So what's in the table: 7 crystals of three elements, with formation energy, density of states near the Fermi level and mean nearest-neighbour distance for each, worked out using PBE in GPAW.

| crystal | structure | formation energy (eV/atom) | DOS within 0.2 eV of the Fermi level (states/eV per atom) | mean nearest-neighbour distance (Å) |
|---|---|---|---|---|
| Ca2ZnBi2 | Ibam | -0.6353 | 0.10 | 2.9564 |
| SrAl2Ga2 | Imm2 | -0.3206 | 0.24 | 2.7808 |
| HfTaC2 | R3m | -0.2482 | 0.35 | 2.0917 |
| ZrCuSi2 | P4/nmm | -0.5377 | 0.41 | 2.5586 |
| InAgSn | Cm | 0.0583 | 0.43 | 3.0923 |
| AlW6Si | Pm-3 | -0.0659 | 0.45 | 2.5512 |
| Hf6GaPb | Pm-3 | -0.0785 | 1.04 | 2.8372 |

InAgSn has the highest formation energy here, 0.0583 eV/atom. At the other end is Ca2ZnBi2, with -0.6353 eV/atom. Roughly speaking, crystals with a higher density of states near the Fermi level tend to have a higher formation energy too. One exception is Hf6GaPb against InAgSn: Hf6GaPb has the higher density of states near the Fermi level (1.04 states/eV per atom versus 0.43 states/eV per atom), but its formation energy is lower, -0.0785 eV/atom versus 0.0583 eV/atom.